Calculated maximum shift of a host atom and density of states near the Fermi level for point defects in crystals that contain copper

Calculated maximum shift of a host atom and density of states near the Fermi level for 15 point defects in crystals that contain copper. Method PBE, program GPAW.

```
crystal     crystal structure                                                                        defect  max. shift of a host atom (Å)  DOS within 0.4 eV of the Fermi level (states/eV per atom)
Cu                        hcp                                             Cu interstitial, cell of 37 atoms                           1.23                                                      0.331
MgCuAs                 P4/nmm                                             As interstitial, cell of 25 atoms                           0.64                                                      0.133
Al5Cu4Ag                 C2/m                                   Cu vacancy (12-fold site), cell of 29 atoms                           0.24                                                      0.224
TiCu                   P4/nmm                                                  Ti vacancy, cell of 31 atoms                           0.23                                                      0.732
TaCu                     R-3m                                              H interstitial, cell of 33 atoms                           0.16                                                      0.720
Mn2CoCuSb2                R3m                                                  Co vacancy, cell of 23 atoms                           0.14                                                      0.390
ZrCuSiAs               P4/nmm                                                  As vacancy, cell of 31 atoms                           0.14                                                      0.236
MgCu2             cubic Laves                                           Cu-on-Mg antisite, cell of 24 atoms                           0.13                                                      0.367
AlCu                     R-3m                                              C interstitial, cell of 33 atoms                           0.13                                                      0.320
BaGa4Cu3               P4/mmm                                    Cu vacancy (8-fold site), cell of 31 atoms                           0.11                                                      0.459
Cu3Au              Cu3Au type                                                  Au vacancy, cell of 31 atoms                           0.07                                                      0.313
MgZrCu2C2              P4/mmm                                           Mg-on-Zr antisite, cell of 24 atoms                           0.06                                                      0.435
Be4AlCu                  Imm2  Be-on-Al antisite, −4.5% biaxial strain in the (110) plane, cell of 36 atoms                           0.06                                                      0.159
Al2Cu               CdI2 type                                                  Al vacancy, cell of 26 atoms                           0.06                                                      0.309
ZnCu3                   P-6m2                          Cu vacancy (next to 9 Cu and 3 Zn), cell of 35 atoms                           0.03                                                      0.308
```

Range of maximum shift of a host atom: from 0.03 Å for the Cu vacancy in ZnCu3 to 1.23 Å for the Cu interstitial in Cu. The table gives no clear link between density of states near the Fermi level and maximum shift of a host atom.